## Band gaps of crystals that contain selenium

The band gaps below were calculated for 10 crystals that contain selenium with r2SCAN+rVV10, using VASP 6.6.1. Structures come from an earlier relaxation with PBE+D3(BJ). Mean atomic masses come from the formulas, not from the calculations.

```
crystal      structure  mean atomic mass (u)  band gap (eV)
TiSeS           P6_3mc                    53          0.000
MoSeS            P-3m1                    69          0.666
Rb4SrSe2F2      P4/mmm                    69          1.383
VWSe2N2         P4/mmm                    70          0.000
GaSe               R3m                    74          1.204
WSnSeS3           P3m1                    80          0.000
W2Mo2Se3S5          Pm                    80          0.865
TaSe2           P6_3mc                   113          0.000
ZrHf2Te3Se3         Cm                   119          0.000
Bi2Se3            R-3m                   131          0.389
```

Across these crystals, band gap and mean atomic mass do not follow each other in any clear way.